# Calculated maximum atomic spin moment and gap between filled and empty levels in nitrogen vacancies

Calculated maximum atomic spin moment and gap between filled and empty levels are given here for 10 nitrogen vacancies. The method is PBEsol, and the program is VASP.

```
crystal     crystal structure                                                                 defect  max. spin moment of an atom (μB)  gap between filled and empty levels (eV)
HfSi5N8                   I-4                             N vacancy (next to 3 Si), cell of 27 atoms                             0.171                                      0.12
MgSiN2                 Pna2_1                              N vacancy (site 1 of 2), cell of 31 atoms                             0.135                                      0.35
Si2GeN4                    Cc                              N vacancy (site 4 of 4), cell of 27 atoms                             0.193                                      0.14
Si3Ge3N8                   R3                             N vacancy (next to 3 Si), cell of 27 atoms                             0.093                                      0.00
AlInBN3                    Cm                              N vacancy (site 5 of 6), cell of 35 atoms                             0.095                                      0.07
ZrSi3Ge2N8                 Pm                              N vacancy (site 1 of 8), cell of 41 atoms                             0.246                                      0.15
AlB5N6                     R3                              N vacancy (site 1 of 4), cell of 47 atoms                             0.318                                      0.17
AlN                  wurtzite  N vacancy, −0.5% biaxial strain in the (0001) plane, cell of 35 atoms                             0.075                                      0.00
Sr2BBrN2                 R-3m                                            N vacancy, cell of 23 atoms                             0.072                                      0.00
GaAl3N4                 P-43m                                            N vacancy, cell of 31 atoms                             0.155                                      0.00
```

A larger maximum atomic spin moment mostly goes with a larger gap between filled and empty levels. This is a tendency, not a strict rule. One exception is the N vacancy in Si2GeN4. Its maximum atomic spin moment of 0.193 μB exceeds the 0.135 μB of the N vacancy in MgSiN2. Its gap between filled and empty levels, 0.14 eV, is nevertheless smaller than the 0.35 eV of the N vacancy in MgSiN2. Another departure from the tendency involves the N vacancy in GaAl3N4 and the N vacancy in AlInBN3. Of the two, the N vacancy in GaAl3N4 has the larger maximum atomic spin moment (0.155 μB versus 0.095 μB). Its gap between filled and empty levels is smaller, however, with 0.00 eV versus 0.07 eV for the N vacancy in AlInBN3. In the table, 5 crystals contain silicon. Their mean gap between filled and empty levels is 0.15 eV, against 0.05 eV for the rest.